We report here the distance to the site's neighbours and change in volume per atom of 12 point defects in crystals that contain gallium, as calculated at the PBE level in VASP 6.6.1.

```
crystal      crystal structure                      defect  mean distance to neighbours (Å)  change in volume (%)
Ga7As2P5                   R3m  Ge-doped, cell of 42 atoms                           2.4404                   0.7
Nb4GaSe8                 F-43m                    12.5% Te                           2.7295                   1.9
AlGa4As2P3                Imm2                    12.5% Ge                           2.4692                   1.4
GaP                   wurtzite   O-doped, cell of 36 atoms                           2.1667                  -2.0
AlGa5Ru6                  Pmmm                    16.7% Cu                           2.7012                   0.3
Mg2ScGa3O8                  Cm  Al-doped, cell of 28 atoms                           1.8651                  -1.3
Mg2Al3GaO8                C2/m  Zn-doped, cell of 28 atoms                           2.0897                   0.6
Ga2SbP                    P3m1   S-doped, cell of 36 atoms                           2.5158                  -1.3
Al3GaSb2P2                 R3m                      25% Te                           2.7654                   6.4
Al2Ga4P3N3                P3m1  Ge-doped, cell of 36 atoms                           2.3502                   0.3
Al4GaSb2As3                R3m  Sn-doped, cell of 30 atoms                           2.7880                   2.4
AlGa5P6                   P3m1                       5% Sn                           2.5337                   1.4
```

Crystals with a larger change in volume per atom generally have a larger distance to the site's neighbours as well. This tendency is not without exceptions. Zn-doped Mg2Al3GaO8 has a larger change in volume per atom than S-doped Ga2SbP (0.6 % against -1.3 %), yet its distance to the site's neighbours is smaller (2.0897 Å against 2.5158 Å). Separating the table into the 7 crystals that contain aluminium and the others gives mean changes in volume per atom of 1.8 % and -0.4 % respectively.